On the band gap, net spin moment per atom and lattice parameter a of crystals with the fluorite structure

Using Quantum ESPRESSO with PBEsol, we computed band gap, net spin moment per atom and lattice parameter a for 9 crystals with the fluorite structure. The values follow.

\begin{tabular}{lrrr}
\hline
crystal & band gap (eV) & net moment per atom (μB) & a (Å) \\
\hline
TiCl2 & 0.82 & 0.667 & 6.115 \\
TiBr2 & 0.72 & 0.667 & 6.514 \\
CrO2 & 0.56 & 0.667 & 4.656 \\
MoO2 & 0.21 & 0.666 & 4.895 \\
TiF2 & 0.18 & 0.667 & 5.095 \\
VF2 & 0.00 & 1.000 & 5.086 \\
NiPt2 & 0.00 & 0.560 & 5.675 \\
CoCu2 & 0.00 & 0.560 & 5.416 \\
VCl2 & 0.00 & 1.000 & 6.097 \\
\hline
\end{tabular}

Here the band gap and the lattice parameter a are not clearly related. Averaged over the 3 crystals that contain titanium, the band gap is 0.57 eV. For the rest it is 0.13 eV. With PBEsol, calculated band gaps are usually smaller than measured.